Using GPAW 26.7.0 and HSE06@PBE, the electron affinity and minimum direct gap were calculated for 14 films that contain silicon, as listed in the table below. Each crystal structure had first been relaxed with r2SCAN, and these calculations build on that.

\begin{tabular}{lrrrr}
\hline
crystal & crystal structure & film & electron affinity (eV) & minimum direct gap (eV) \\
\hline
SiGeO4(001) & P2\_1 & 14.1 Å & 4.551 & 4.900 \\
SiO2(010) & Cc & 8.7 Å & 4.052 & 3.729 \\
ZnSiP2(110) & I-42d & 3.8 Å & 4.045 & 2.303 \\
Si3As3N(0001) & P6\_3/m & 3.8 Å & 3.341 & 2.935 \\
Si3Ge2(001) & C2/m & 10.7 Å, H-capped & 3.301 & 1.968 \\
SiSn(10-10) & wurtzite & 3.7 Å, H-capped & 3.144 & 2.083 \\
Si5Sn(11-20) & P3m1 & 6.0 Å, H-capped & 3.093 & 2.105 \\
SiGe3(11-20) & R3m & 6.0 Å, H-capped & 2.863 & 2.111 \\
Mg2Si(111) & antifluorite & 3.7 Å & 2.567 & 1.613 \\
MgSiN2(010) & Pna2\_1 & 6.5 Å & 2.318 & 4.348 \\
GeSiC2(100) & P-4m2 & 7.9 Å, H-capped & 2.257 & 3.173 \\
HfSiC2(11-20) & P3m1 & 10.1 Å & 2.095 & 2.043 \\
SiC(10-10) & P6\_3mc & 10.7 Å, H-capped & 2.000 & 3.576 \\
MgSiO3(0001) & R-3 & 9.1 Å & 0.886 & 5.513 \\
\hline
\end{tabular}

No clear link between the electron affinity and the minimum direct gap shows up in these results. The largest electron affinity belongs to SiGeO4(001), and the smallest to MgSiO3(0001). For the 3 crystals that contain magnesium, the mean electron affinity is 1.924 eV, while the other crystals average 3.158 eV.